Results for crystals that contain nitrogen: bulk modulus, Young's modulus and mean nearest-neighbour distance

Here you find 11 crystals that contain nitrogen. For each of them, the bulk modulus, Young's modulus and mean nearest-neighbour distance were calculated with PET-MAD-S 1.6 in UPET 0.3.1, and the table shows the results.

| crystal | bulk modulus (GPa) | Young's modulus (GPa) | mean nearest-neighbour distance (Å) |
|---|---|---|---|
| LuN (rock salt) | 166 | 348.43 | 2.357 |
| HfSi2Ge3N8 (C2) | 176 | 231.95 | 1.774 |
| ScAl2GaN4 (R3m) | 238 | 390.57 | 2.082 |
| CaScGaN2 (R3m) | 110 | 193.93 | 2.180 |
| ZrHfN2 (Fdd2) | 226 | 412.23 | 2.262 |
| TiInN2 (P4/nmm) | 208 | 319.59 | 2.125 |
| Zr5HfN6 (C2/m) | 209 | 324.82 | 2.275 |
| Ta2Nb3C2N3 (Amm2) | 259 | 436.79 | 2.233 |
| ZrMo3N4 (P2/m) | 278 | 427.83 | 2.187 |
| HfTa2NbN4 (Cmmm) | 260 | 241.81 | 2.208 |
| Zr2SN2 (P6_3/mmc) | 159 | 152.54 | 2.276 |

The bulk modulus and the mean nearest-neighbour distance vary here without any evident relation to each other. Of all crystals in the table, LuN has the largest mean nearest-neighbour distance (2.357 Å), and HfSi2Ge3N8 has the smallest mean nearest-neighbour distance (1.774 Å).